Below you will find 12 crystals that contain antimony. Their density and volume per atom were calculated with sX-LDA, and VASP was the program used. Keep in mind that the mean atomic mass needs no calculation of this kind, since the formula already fixes it.

```
crystal        structure  density (g/cm³)  volume per atom (Å³)  mean atomic mass (u)
LiMgSb      half-Heusler             4.29                  19.7                  51.0
CdSnSb2            I-42d             5.90                  33.4                 118.7
Al2SbAs            P-6m2             5.28                  19.7                  62.7
GaB2SbAs2           P3m1             5.78                  17.4                  60.5
MgAgSb      half-Heusler             6.33                  22.2                  84.6
MgCuSb      half-Heusler             6.03                  19.2                  69.9
ZnSnSb2            I-42d             5.79                  30.6                 106.9
MgAuSb      half-Heusler             8.71                  21.8                 114.3
MgInSb      half-Heusler             5.12                  28.2                  87.0
AlSb           NiAs type             5.55                  22.2                  74.4
Al2GaSbAs2          P3m1             4.58                  23.9                  65.9
ZnCdSn2Sb4           I-4             5.86                  32.0                 112.8
```

Next, compare mean atomic mass and volume per atom. In this table, a higher mean atomic mass usually goes along with a larger volume per atom. Exceptions do occur, such as MgAuSb compared with MgInSb. With 114.3 u against 87.0 u, MgAuSb has the higher mean atomic mass, but its volume per atom (21.8 Å³) is smaller than that of MgInSb (28.2 Å³).